All 10 crystals with the rock-salt structure in the table were run through GPAW 26.7.0 with r2SCAN to obtain their minimum direct gap, formation energy, bulk modulus and elastic constant C11.

```
crystal	minimum direct gap (eV)	formation energy (eV/atom)	bulk modulus (GPa)	C11 (GPa)
NaI	4.449	-1.613	17	36
BaTe	2.341	-2.099	30	73
LiH	3.636	-0.458	35	80
BaSe	2.561	-2.366	39	89
BaS	2.663	-2.426	45	100
SrSe	3.269	-2.373	45	104
PbSe	0.623	-0.674	52	129
BaO	2.383	-2.708	75	136
PbS	0.635	-0.686	58	140
YN	0.991	-1.986	170	338
```

Range of bulk modulus: from 17 GPa for NaI up to 170 GPa for YN. On the whole, elastic constant C11 and bulk modulus rise together. Where the elastic constant C11 is higher, the bulk modulus is mostly higher too. Compared with BaO, PbS has a higher elastic constant C11, 140 GPa against 136 GPa, and nevertheless a lower bulk modulus, 58 GPa against 75 GPa. As the varied element moves down its group (BaO 75 GPa, BaS 45 GPa, BaSe 39 GPa, BaTe 30 GPa), the bulk modulus drops at each step.